The table lists the ionisation energy, electron affinity and band gap of 11 films that contain oxygen. All values were calculated with BLYP in VASP. Relaxation of the structures preceded these runs and used PBEsol.

\begin{tabular}{lrrrrr}
\hline
crystal & crystal structure & film & ionisation energy (eV) & electron affinity (eV) & band gap (eV) \\
\hline
ZrGeO4(001) & I4\_1/a & 7.9 Å & 7.4 & 3.49 & 3.90 \\
BiAsO4(001) & I4\_1/a & 8.7 Å & 7.1 & 4.39 & 2.72 \\
YNbO4(001) & P2/c & 10.5 Å & 7.1 & 3.56 & 3.50 \\
BiVO4(001) & I4\_1/a & 11.6 Å & 7.0 & 4.89 & 2.14 \\
ZrHfO4(010) & Pc & 10.1 Å & 6.9 & 3.47 & 3.45 \\
HfSiO4(010) & Cmmm & 9.8 Å & 6.7 & 5.57 & 1.08 \\
ZrTiO4(100) & I-4m2 & 7.8 Å & 6.6 & 3.62 & 3.01 \\
MgTiO3(0001) & R-3 & 9.2 Å & 5.8 & 2.18 & 3.62 \\
La2MgTiO6(010) & P2\_1/c & 11.1 Å & 5.6 & 2.69 & 2.91 \\
Ta2O5(010) & Cmmm & 19.5 Å & 5.4 & 4.47 & 0.96 \\
InCu3O2(0001) & R-3m & 6.5 Å & 4.6 & 3.53 & 1.09 \\
\hline
\end{tabular}

The electron affinity spans from 2.18 eV for MgTiO3(0001) to 5.57 eV for HfSiO4(010). In most cases, where the electron affinity is larger, the band gap is smaller. Compare YNbO4(001) and La2MgTiO6(010). YNbO4(001) has the larger electron affinity, 3.56 eV against 2.69 eV. Its band gap, 3.50 eV, is still larger than the 2.91 eV of La2MgTiO6(010).